# The change in volume per atom and distance to the site's neighbours of point defects in crystals that contain titanium from calculation

All values in the table were calculated with PBEsol in VASP and give the change in volume per atom and distance to the site's neighbours of 12 point defects in crystals that contain titanium.

```
crystal	crystal structure	defect	change in volume (%)	mean distance to neighbours (Å)
TiNi2PdSi4	Pm	25% Al	1.450	2.657
Ti2TaSi3C6	P3m1	16.7% N	-1.334	1.973
Ba2TiRuO6	P4/mmm	8.33% N	0.313	1.808
Ti3Al	P6_3/mmc	Zn-doped, cell of 24 atoms	-0.447	2.824
Sr2TiTaO6	P4/mmm	Ba-doped, cell of 40 atoms	0.704	2.847
ZrTiC2	R-3m	25% W	-0.349	2.181
TiCrN2	P4/mmm	12.5% Mo	0.765	2.139
Ti3Nb3Al2C4	P3m1	25% N	-1.404	2.168
TiO	P-62m	16.7% Pb	16.312	2.491
HfTi3Si4	Pm	12.5% As	0.759	2.614
TiN	I4/mmm	6.25% C, −0.75% biaxial strain in the (001) plane	0.181	2.081
Ti3NbO8	Cmmm	In-doped, cell of 24 atoms	2.760	2.135
```

In the table, the largest change in volume per atom belongs to TiO with 16.7% Pb (16.312 %) and the smallest change in volume per atom to Ti3Nb3Al2C4 with 25% N (-1.404 %). For these crystals, change in volume per atom and distance to the site's neighbours are not clearly related. With almost equal change in volume per atom (0.765 % vs. 0.759 %), TiCrN2 with 12.5% Mo and HfTi3Si4 with 12.5% As still differ clearly in distance to the site's neighbours (2.139 Å vs. 2.614 Å). Crystals that contain oxygen (4 in the table) average 5.022 % in change in volume per atom, the others -0.047 %.